Calculated effective hole mass and band gap of crystals of four elements

The following table gathers calculated effective hole mass and band gap for 10 crystals of four elements. The calculations were performed in GPAW at the r2SCAN level. Unlike the other columns, the mean atomic mass is fixed by the formula alone and was not calculated.

```
crystal	structure	mean atomic mass (u)	hole mass (mₑ)	band gap (eV)
Mg2TiGeO6	Cc	26.5	3.7	4.3
CsRbBr2O6	R3m	47.4	2.1	4.3
LuYTa2O8	P2	62.8	2.0	4.6
Y2TaNbO8	P2	48.3	1.8	4.0
TaPb2BiO6	Pmm2	90.0	1.4	1.7
CaMgHN	I-4m2	19.8	1.0	1.8
YNbNi2Sn2	R3m	89.4	0.8	0.5
ScAl2InN4	P4mm	33.7	0.6	1.0
ZnIn4CdSe8	C2	90.6	0.3	1.4
Al12Sb2AsP9	Cm	38.4	0.3	0.8
```

No crystal in the table exceeds LuYTa2O8 in band gap (4.6 eV), and none falls below YNbNi2Sn2 (0.5 eV). Taken as a whole, the table shows the band gap increasing with the effective hole mass, albeit not in every case. Compare YNbNi2Sn2 with ZnIn4CdSe8. With 0.8 mₑ against 0.3 mₑ, YNbNi2Sn2 has a larger effective hole mass, yet its band gap of 0.5 eV is smaller than the 1.4 eV of ZnIn4CdSe8. For the other crystals the mean band gap is 1.1 eV, while for the 5 that contain oxygen it is 3.8 eV.